# Films with (110) faces: surface energy and mean nearest-neighbour distance

For 11 films with (110) faces, the table reports the surface energy and mean nearest-neighbour distance, computed at the PET-OMat-S level in UPET.

\begin{tabular}{lrrrr}
\hline
crystal & crystal structure & film & surface energy (J/m²) & mean nearest-neighbour distance (Å) \\
\hline
ZnTe(110) & zinc blende & 12.8 Å & 0.23 & 2.639 \\
In(110) & I4/mmm & 7.3 Å & 0.26 & 3.283 \\
InAgSe2(110) & I-42d & 8.6 Å & 0.26 & 2.592 \\
GaSb(110) & zinc blende & 11.0 Å & 0.44 & 2.679 \\
ScS(110) & rock salt & 7.3 Å & 0.96 & 2.548 \\
MoAs(110) & I4\_1md & 8.2 Å & 1.50 & 2.502 \\
AlNi(110) & CsCl type & 16.2 Å & 1.57 & 2.475 \\
NbC(110) & zinc blende & 5.1 Å & 1.72 & 2.041 \\
Fe3Si(110) & Fm-3m & 5.9 Å & 2.17 & 2.409 \\
AlFeCo2(110) & Heusler & 6.0 Å & 2.31 & 2.424 \\
Ni(110) & fcc & 11.0 Å & 2.45 & 2.420 \\
\hline
\end{tabular}

Across the table, the mean nearest-neighbour distance mostly falls as the surface energy rises, though not in every case. AlFeCo2(110) and NbC(110) run against the tendency: with a surface energy of 2.31 J/m² against 1.72 J/m², AlFeCo2(110) has the higher surface energy, whereas its mean nearest-neighbour distance, 2.424 Å against 2.041 Å, is larger.